### Calculated band gaps for crystals of space group P-4m2

We calculated the band gaps of 10 crystals of space group P-4m2 with PBEsol, using GPAW 26.7.0. The results are summarized in the table. Before these calculations, all structures were relaxed with PBE. The mean atomic mass is not a result of the calculations. It follows directly from the formula.

| crystal | band gap (eV) | mean atomic mass (u) |
|---|---|---|
| Si3GeO8 | 4.655 | 23.7 |
| ZrTi3O8 | 1.922 | 30.2 |
| MgZnO2 | 1.799 | 30.4 |
| Zr2HfTiO8 | 2.282 | 44.7 |
| TaAlO4 | 2.916 | 45.3 |
| ZrSn3O8 | 1.753 | 47.9 |
| HfGeO4 | 0.909 | 52.5 |
| VGeSnC | 0.000 | 63.6 |
| LuTaO4 | 1.996 | 70.0 |
| Ga2BiAs | 0.000 | 105.8 |

Crystals with a higher mean atomic mass tend to have a smaller band gap. The trend does not hold for TaAlO4 and ZrTi3O8. Although TaAlO4 has a higher mean atomic mass (45.3 u versus 30.2 u), its band gap is larger, at 2.916 eV compared with 1.922 eV.